Calculations with GFN1-xTB, performed in tblite, provide the density, band gap and mean nearest-neighbour distance of the 15 crystals that contain chlorine gathered in the following table. Unlike the other columns, the mean atomic mass is fixed by the formula and needs no calculation.

| crystal | structure | density (g/cm³) | band gap (eV) | mean atomic mass (u) | mean nearest-neighbour distance (Å) |
|---|---|---|---|---|---|
| CuAgCl2 | P-4m2 | 4.2 | 1.8 | 61 | 2.44 |
| Ag4BrCl3 | P-43m | 4.5 | 2.6 | 77 | 2.64 |
| CuCl2 | fluorite | 3.9 | 0.0 | 45 | 2.64 |
| Ag3BrCl2 | Immm | 5.7 | 1.7 | 79 | 2.78 |
| AgCl | CsCl type | 6.3 | 1.4 | 72 | 2.91 |
| AgCl | zinc blende | 4.3 | 2.6 | 72 | 2.62 |
| Ag4BrCl3 | Pm-3m | 5.7 | 1.6 | 77 | 2.83 |
| CuAg3Cl4 | P-43m | 4.3 | 1.9 | 66 | 2.46 |
| NaAg3Cl4 | P-43m | 3.8 | 3.2 | 61 | 2.56 |
| LiAg3Cl4 | P-43m | 4.0 | 3.1 | 59 | 2.40 |
| AgCl | rock salt | 5.5 | 1.9 | 72 | 2.79 |
| Ag2Cl3 | R-3c | 4.6 | 0.0 | 64 | 2.62 |
| CuCl | wurtzite | 3.9 | 1.8 | 49 | 2.38 |
| Cu2ICl | R-3m | 5.9 | 1.0 | 72 | 2.70 |
| CuCl | CsCl type | 5.3 | 0.8 | 49 | 2.73 |

In terms of mean nearest-neighbour distance, the table spans from CuCl (wurtzite), at 2.38 Å, up to AgCl (CsCl type), at 2.91 Å. In most cases, a crystal with a higher density than another also has a larger mean nearest-neighbour distance. Not every pair follows this pattern. Although CuAg3Cl4 has a higher density than CuCl2, 4.3 g/cm³ versus 3.9 g/cm³, its mean nearest-neighbour distance of 2.46 Å is smaller than that of CuCl2, which is 2.64 Å.